Included here are 10 crystals that contain rubidium, each with its isotopically pure lattice thermal conductivity at 300 K and minimum optical phonon frequency. The calculations were carried out in GPAW at the PBEsol level.

| crystal | lattice thermal conductivity at 300 K, single isotopes (W/(m K)) | min. optical phonon at Γ (cm⁻¹) |
|---|---|---|
| Rb2NaAlF6 (Fm-3m) | 2.17 | 94.9 |
| RbLuTe2 (R-3m) | 2.16 | 63.4 |
| Rb2PdCl4 (P4/mmm) | 0.60 | 68.4 |
| RbLiSe (P4/nmm) | 2.05 | 68.4 |
| RbLaS2 (R-3m) | 3.06 | 68.8 |
| RbBiSe2 (R-3m) | 1.62 | 55.1 |
| RbYS2 (R-3m) | 4.27 | 78.3 |
| RbMgF3 (cubic perovskite) | 5.00 | 144.5 |
| RbLiS (P4/nmm) | 2.47 | 74.9 |
| RbScS2 (R-3m) | 4.60 | 87.9 |

- There is a broad tendency for a higher minimum optical phonon frequency to go with a higher isotopically pure lattice thermal conductivity at 300 K.
- The trend does not hold for Rb2NaAlF6 and RbLaS2. Although Rb2NaAlF6 has the higher minimum optical phonon frequency of the two (94.9 cm⁻¹ versus 68.8 cm⁻¹), its isotopically pure lattice thermal conductivity at 300 K of 2.17 W/(m K) is lower than that of RbLaS2 (3.06 W/(m K)).
- Along RbScS2 4.60 W/(m K), RbYS2 4.27 W/(m K), RbLaS2 3.06 W/(m K), where one element is swapped for its heavier group neighbour at each step, the isotopically pure lattice thermal conductivity at 300 K falls steadily.
- Rb2PdCl4 and RbLaS2 have nearly the same minimum optical phonon frequency (68.4 cm⁻¹ and 68.8 cm⁻¹) but clearly different values of isotopically pure lattice thermal conductivity at 300 K (0.60 W/(m K) and 3.06 W/(m K)).
- The mean isotopically pure lattice thermal conductivity at 300 K is 3.60 W/(m K) for the 4 crystals that contain sulfur and 2.27 W/(m K) for those that do not.